### Change in volume per atom, distance to the site's neighbours and maximum gap near the Fermi level of point defects in crystals that contain carbon

The table below covers 11 point defects in crystals that contain carbon. The change in volume per atom, distance to the site's neighbours and maximum gap near the Fermi level in it were calculated with HSE06, using the unnamed plane-wave code.

```
crystal  crystal structure                      defect  change in volume (%)  mean distance to neighbours (Å)  max. gap near the Fermi level (eV)
ZnCN2                I-42d  Hg-doped, cell of 48 atoms                  2.26                            2.257                                 4.1
Al4CO4              Cmc2_1                     3.12% S                  1.05                            2.209                                 4.0
Si2CN4                Aea2  Sn-doped, cell of 28 atoms                 −2.45                            1.867                                 3.3
AgCSN                 Pnnm                      25% Se                  2.77                            1.814                                 3.2
C                  diamond  Co-doped, cell of 54 atoms                  2.55                            1.734                                 3.1
CuBC4N4              P-43m  Se-doped, cell of 40 atoms                  6.36                            2.569                                 2.6
CaC2                  C2/m  Ge-doped, cell of 72 atoms                  1.36                            1.734                                 2.1
SiC                    R3m                    3.57% In                  1.74                            2.115                                 2.0
CsCuC2            P4_2/mmc   P-doped, cell of 32 atoms                  1.38                            1.619                                 1.8
Mg2C          antifluorite  Co-doped, cell of 48 atoms                 −0.69                            2.310                                 1.2
Sc4C3                I-43d  Pb-doped, cell of 28 atoms                  1.88                            2.325                                 0.7
```

For distance to the site's neighbours, the two ends are Se-doped CuBC4N4 at 2.569 Å and P-doped CsCuC2 at 1.619 Å. So here the change in volume per atom doesn't follow the distance to the site's neighbours in any obvious way.